# Table of effective electron masses for crystals that contain gallium

Here are 6 crystals that contain gallium with their effective electron masses, calculated with r2SCAN+D4 using VASP. For the geometries, I used structures relaxed with PBE+D3(BJ). Keep in mind that the mean atomic mass comes from the formula, not from the calculations.

```
crystal	structure	electron mass (mₑ)	mean atomic mass (u)
AlGaIn2Se2S2	Pm	0.194	68.55
GaInSeS	R3m	0.144	73.89
GaSe	P6_3mc	0.132	74.35
Ga4TeSe2S	R3m	0.150	74.56
GaInSe2	P-3m1	0.117	85.62
GaInSe2	R3m	0.111	85.62
```

The largest effective electron mass belongs to AlGaIn2Se2S2 (0.194 mₑ), while GaInSe2 (R3m) has the smallest (0.111 mₑ). There is a tendency for a higher mean atomic mass to come with a smaller effective electron mass. Ga4TeSe2S doesn't follow this. Its mean atomic mass is higher than that of GaInSeS (74.56 u against 73.89 u), yet its effective electron mass, 0.150 mₑ, is larger than the 0.144 mₑ of GaInSeS. A mean effective electron mass of 0.163 mₑ holds for the 3 crystals that contain sulfur, compared with 0.120 mₑ for the others.